### Calculated change in volume per atom, density of states near the Fermi level and substitution energy of point defects in crystals that contain tin

This table holds change in volume per atom, density of states near the Fermi level and substitution energy for 13 point defects in crystals that contain tin. The calculations used PBEsol as implemented in the unnamed code.

| crystal | crystal structure | defect | change in volume (%) | DOS within 0.4 eV of the Fermi level (states/eV per atom) | substitution energy (eV) |
|---|---|---|---|---|---|
| CuSn | NiAs type | Pt-doped, cell of 32 atoms | 0.6 | 0.3 | −1.11 |
| Si4Ge3Sn4C5 | Pm | N-doped, cell of 32 atoms | 0.4 | 0.2 | −0.93 |
| IrSn2 | fluorite | Pt-doped, cell of 24 atoms | 0.6 | 0.4 | −0.75 |
| Ni3Cu3Sn2 | Pmm2 | Pt-doped, cell of 32 atoms | 1.0 | 0.5 | −0.58 |
| MgSnAs2 | R3m | Te-doped, cell of 28 atoms | 2.3 | 0.1 | −0.46 |
| MnCo2Sn | Heusler | Rh-doped, cell of 32 atoms | 1.2 | 0.4 | −0.42 |
| Ti2Sn | P6_3/mmc | Zr-doped, cell of 36 atoms | 0.9 | 0.9 | −0.25 |
| CoSn2 | I4/mcm | Ni-doped, cell of 24 atoms | 0.4 | 0.5 | −0.19 |
| MoSnO4 | I4_1md | W-doped, cell of 24 atoms | 0.7 | 0.3 | −0.08 |
| In2Ag9Sn | P2/m | Cu-doped, cell of 24 atoms | −1.2 | 0.3 | 0.34 |
| Au5Sn | R32 | Ta-doped, cell of 24 atoms | 0.2 | 0.4 | 0.41 |
| Au6GeSn | Pmm2 | Pb-doped, cell of 32 atoms | 1.2 | 0.3 | 0.50 |
| Pd9Sn2Bi | P4/mmm | Pb-doped, cell of 24 atoms | 0.8 | 0.3 | 0.98 |

We see no clear link between the density of states near the Fermi level and the change in volume per atom here. Of all crystals here, Te-doped MgSnAs2 has the largest change in volume per atom (2.3 %) and Cu-doped In2Ag9Sn the smallest change in volume per atom (−1.2 %).